The table lists the density and mean nearest-neighbour distance of 19 crystals of space group P-3m1 that contain tin, calculated with MACE-MPA-0 in MACE. The mean atomic mass is independent of the calculations, being determined by the formula.

| crystal | density (g/cm³) | mean nearest-neighbour distance (Å) | mean atomic mass (u) |
|---|---|---|---|
| Si3Sn | 3.5 | 2.433 | 51 |
| BaSr2Sn3O9 | 6.4 | 2.223 | 54 |
| Ba3Zr2SnO9 | 6.3 | 2.285 | 57 |
| Mn3Ga2Co6Sn | 8.7 | 2.473 | 65 |
| LiZnSn2 | 5.8 | 2.751 | 77 |
| Sn6SeS5 | 5.2 | 2.939 | 79 |
| Ge3Sn | 5.3 | 2.515 | 84 |
| BaAu2SnO4 | 7.6 | 2.111 | 89 |
| NiCuSn2 | 8.1 | 2.584 | 90 |
| Au2PtSnO4 | 10.5 | 2.109 | 96 |
| CoAgSn2 | 8.4 | 2.637 | 101 |
| CoCu2Pd3Sn6 | 8.6 | 2.657 | 101 |
| NiAuSn2 | 10.0 | 2.669 | 123 |
| PtSn3Te8 | 7.3 | 2.863 | 131 |
| Ag2Au3Pd4Sn3 | 12.1 | 2.803 | 132 |
| ZnSnPb4Te6 | 7.5 | 3.166 | 148 |
| CdSnPb4Te6 | 7.5 | 3.203 | 152 |
| HgSnPb4Te6 | 7.8 | 3.194 | 159 |
| Ag2Au3Pt4Sn3 | 14.6 | 2.792 | 162 |

No crystal in the table exceeds CdSnPb4Te6 in mean nearest-neighbour distance, at 3.203 Å, and none falls below Au2PtSnO4, at 2.109 Å. Crystals with a larger mean nearest-neighbour distance tend to have a higher mean atomic mass as well.

Compared with CoAgSn2, Sn6SeS5 has a larger mean nearest-neighbour distance (2.939 Å against 2.637 Å) but a lower mean atomic mass (79 u against 101 u), contrary to the trend. Another counterexample concerns Mn3Ga2Co6Sn and Au2PtSnO4. Although Mn3Ga2Co6Sn has the larger mean nearest-neighbour distance of the two (2.473 Å versus 2.109 Å), its mean atomic mass is lower (65 u versus 96 u). LiZnSn2 and Ag2Au3Pt4Sn3 are almost alike in mean nearest-neighbour distance, at 2.751 Å and 2.792 Å, while their values of mean atomic mass, 77 u and 162 u, are well apart.